**Elastic constant C11 and maximum zone-centre phonon frequency without LO shift of crystals of space group P-6m2**

The elastic constant C11 and maximum zone-centre phonon frequency without LO shift given here for 11 crystals of space group P-6m2 are results of optB88-vdW calculations carried out with CP2K 2026.2.

| crystal | C11 (GPa) | max. phonon at Γ, no LO shift (cm⁻¹) |
|---|---|---|
| WMoTe4 | 119.38 | 272.3 |
| WMoTe2Se2 | 145.05 | 280.5 |
| GaInS2 | 85.15 | 318.0 |
| WMoSe4 | 171.21 | 334.3 |
| ZrWTe2S2 | 79.11 | 389.7 |
| ReSnS4 | 154.66 | 390.2 |
| TaReS4 | 162.50 | 392.3 |
| ReWSe2S2 | 164.53 | 411.6 |
| NbMoN2 | 565.81 | 563.1 |
| HfVN2 | 482.08 | 638.7 |
| B2PN | 425.21 | 1331.5 |

B2PN has the highest maximum zone-centre phonon frequency without LO shift of the table, 1331.5 cm⁻¹, and WMoTe4 the lowest, 272.3 cm⁻¹. Where the elastic constant C11 is higher, the maximum zone-centre phonon frequency without LO shift is usually higher too. This does not hold for WMoTe2Se2 and ZrWTe2S2. The elastic constant C11 of WMoTe2Se2 is higher, 145.05 GPa against 79.11 GPa, while its maximum zone-centre phonon frequency without LO shift is lower, 280.5 cm⁻¹ against 389.7 cm⁻¹. Crystals that contain nitrogen, 3 in number, have a mean maximum zone-centre phonon frequency without LO shift of 844.4 cm⁻¹. For the others the mean is 348.6 cm⁻¹.